Crystals that contain indium and their computed volume per atom and density of states near the Fermi level

I calculated the volume per atom and density of states near the Fermi level of 6 crystals that contain indium with PBE+D3(BJ), using the unnamed code, and put the results in the table below.

| crystal | structure | volume per atom (Å³) | DOS within 0.2 eV of the Fermi level (states/eV per atom) |
|---|---|---|---|
| InAgCl2F2 | P4mm | 18.167 | 0.187 |
| ScInGeS | P3m1 | 24.436 | 0.211 |
| NbInSe2S2 | Pm | 22.938 | 0.258 |
| In2SeS2 | P-3m1 | 27.068 | 0.354 |
| InSe | zinc blende | 34.399 | 0.594 |
| InAgBr4 | P3m1 | 27.350 | 0.934 |

In general, the density of states near the Fermi level and the volume per atom go up together here. Where the density of states near the Fermi level is higher, the volume per atom tends to be larger too. One case that doesn't fit is NbInSe2S2 compared with ScInGeS. The density of states near the Fermi level of NbInSe2S2 is 0.258 states/eV per atom and that of ScInGeS is 0.211 states/eV per atom, but the volume per atom of NbInSe2S2 (22.938 Å³) is smaller than the 24.436 Å³ of ScInGeS.